Here are the band gap and density for 9 crystals that contain tellurium. All values were calculated with r2SCAN, using the unnamed code.

| crystal | band gap (eV) | density (g/cm³) |
|---|---|---|
| SnTe (zinc blende) | 0.16 | 4.45 |
| Sr2TeO (P4/mmm) | 1.84 | 4.52 |
| TiTe2 (rutile) | 0.00 | 5.86 |
| GeTe (R3m) | 0.64 | 5.94 |
| TiTe2 (fluorite) | 0.00 | 6.18 |
| ScAgTe2 (R-3m) | 0.61 | 6.29 |
| As2Te (I4_1/amd) | 0.00 | 6.31 |
| MoTe2 (P-1) | 1.06 | 7.20 |
| Te3Se (Cu3Au type) | 0.00 | 7.31 |

I don't see a clear connection between the band gap and the density in these results.